## Results for point defects in crystals that contain zinc: outward shift of the neighbours, defect formation energy and maximum shift of a host atom

We ran MACE-MPA-0+D3(BJ) calculations in MACE 0.3.16 for 14 point defects in crystals that contain zinc, and the table shows the resulting outward shift of the neighbours, defect formation energy and maximum shift of a host atom.

| crystal | crystal structure | defect | mean outward shift of neighbours (Å) | defect formation energy (eV) | max. shift of a host atom (Å) |
|---|---|---|---|---|---|
| Mg5ZnO6 | P31m | Mg vacancy (site 1 of 2), cell of 35 atoms | 0.2 | 7.31 | 0.487 |
| Zn3CdO4 | P3m1 | Cd-on-Zn antisite (site 2 of 3), cell of 32 atoms | 0.2 | 0.98 | 0.189 |
| MgZn2O3 | Cmc2_1 | Zn-on-Mg antisite, cell of 24 atoms | 0.0 | 2.57 | 0.027 |
| Zn2CdHgS4 | Cm | Hg-on-Cd antisite, +1% biaxial strain in the (10-10) plane, cell of 32 atoms | 0.0 | 0.97 | 0.050 |
| MgZnCdO3 | P3m1 | Zn-on-Mg antisite (site 1 of 2), cell of 36 atoms | 0.0 | 2.45 | 0.027 |
| Mg3ZnO4 | Pm-3m | Mg-on-Zn antisite, cell of 32 atoms | 0.0 | -2.89 | 0.029 |
| Mg3Zn2O5 | C2/m | O vacancy (next to 3 Mg and 3 Zn), cell of 29 atoms | -0.1 | 5.77 | 0.279 |
| MgZn2Se3 | P3m1 | Zn-on-Mg antisite, cell of 24 atoms | -0.1 | 1.08 | 0.089 |
| LiNbZnO4 | P4_122 | Li-on-Nb antisite, cell of 28 atoms | -0.1 | 8.22 | 0.859 |
| Zn2SeS | P-4m2 | S-on-Se antisite, cell of 32 atoms | -0.1 | -0.38 | 0.088 |
| MgZnO2 | Pmc2_1 | O vacancy (site 1 of 2), cell of 31 atoms | -0.2 | 5.44 | 0.334 |
| Zn2CdO3 | P3m1 | O vacancy (site 4 of 6), cell of 35 atoms | -0.2 | 3.92 | 0.546 |
| Mg3Zn5O8 | Amm2 | O vacancy (site 5 of 5), cell of 31 atoms | -0.2 | 4.84 | 0.306 |
| ZnCd5Se5S | Pm | Cd vacancy (site 5 of 5), cell of 23 atoms | -0.2 | 2.34 | 0.315 |

The highest defect formation energy in this set belongs to the Li-on-Nb antisite in LiNbZnO4 (8.22 eV). The lowest belongs to the Mg-on-Zn antisite in Mg3ZnO4 (-2.89 eV). On the whole, maximum shift of a host atom and defect formation energy rise together here: a larger maximum shift of a host atom usually comes with a higher defect formation energy. The trend does not hold for the Cd-on-Zn antisite in Zn3CdO4 and the Zn-on-Mg antisite in MgZn2O3. The Cd-on-Zn antisite in Zn3CdO4 has a larger maximum shift of a host atom than the Zn-on-Mg antisite in MgZn2O3 (0.189 Å and 0.027 Å). Its defect formation energy of 0.98 eV is still lower than the 2.57 eV of the Zn-on-Mg antisite in MgZn2O3. Of the crystals in the table, 10 contain oxygen. Their mean defect formation energy is 3.86 eV, while the rest average 1.00 eV. Defect energies are given for neutral defects, with atoms exchanged with the pure elements.